### Density, density of states near the Fermi level and volume per atom computed for crystals of space group P3m1

We used CP2K with optB88-vdW to calculate the density, density of states near the Fermi level and volume per atom of 8 crystals of space group P3m1, and the table summarizes what came out. The mean atomic mass is not a result of the calculations but follows directly from the formula.

```
crystal,density (g/cm³),mean atomic mass (u),DOS within 0.2 eV of the Fermi level (states/eV per atom),volume per atom (Å³)
Si4Ge3Sn,3.96,56,0.1,23.5
AlInSbN,5.12,69,0.2,22.5
HfWTe3S,7.99,130,0.2,26.9
WSnS4,5.65,72,0.3,21.1
HfTa2CN2,14.42,97,0.4,11.1
AlInSb2N4,5.48,55,0.4,16.7
InAuPd2Sn,10.47,129,0.5,20.4
AlAgNF,4.34,42,0.5,16.1
```

HfTa2CN2 stands out with the highest density, 14.42 g/cm³, whereas the lowest value, 3.96 g/cm³, is found for Si4Ge3Sn. There is a general tendency for the mean atomic mass to be higher where the density is higher. A counterexample is HfTa2CN2, whose density (14.42 g/cm³) is higher than that of HfWTe3S (7.99 g/cm³) but whose mean atomic mass (97 u) is lower than the value for HfWTe3S (130 u). That HfWTe3S is less dense than HfTa2CN2 while having heavier atoms follows from the larger volume per atom of HfWTe3S, 26.9 Å³ against 11.1 Å³, as density is mean atomic mass over volume per atom. Averaged over the 3 crystals that contain aluminium, the density is 4.98 g/cm³, whereas the remaining crystals average 8.50 g/cm³.